## Work function and density of states near the Fermi level calculated for films with (001) faces

CP2K 2026.2 calculations at the optB88-vdW level were carried out for 12 films with (001) faces, and the resulting work function and density of states near the Fermi level are tabulated below. The calculations were performed on structures previously relaxed at the PBEsol level.

| crystal | crystal structure | film | work function (eV) | DOS within 0.2 eV of the Fermi level (states/eV per atom) |
|---|---|---|---|---|
| ScSi(001) | Cmcm | 12.7 Å | 3.98 | 0.7 |
| WSi2(001) | I4/mmm | 3.9 Å | 4.70 | 1.1 |
| Pt2Mo(001) | Immm | 4.1 Å | 5.86 | 1.9 |
| PtSi(001) | Pnma | 5.9 Å | 4.86 | 0.5 |
| Y5AuTe4(001) | – | 9 Å, Y at the surface | 3.43 | 0.7 |
| ScB12(001) | Fm-3m | 11.1 Å | 5.69 | 0.2 |
| NiPd2IrGe2(001) | P-4m2 | 12.7 Å | 4.80 | 0.5 |
| RhRu2(001) | Cmcm | 4.3 Å | 5.30 | 1.4 |
| PtAs2(001) | C2/m | 11.0 Å | 4.63 | 0.4 |
| Pt2Ge3(001) | Pnma | 9.3 Å | 4.79 | 0.3 |
| Ta3Si2Ge4(001) | C2 | 6.7 Å | 4.48 | 0.9 |
| Zn2Al3(001) | Immm | 14.1 Å | 4.30 | 0.3 |

Of all entries, the work function is largest for Pt2Mo(001) (5.86 eV) and smallest for Y5AuTe4(001) (3.43 eV). No systematic connection is found between the work function and the density of states near the Fermi level of the crystals listed.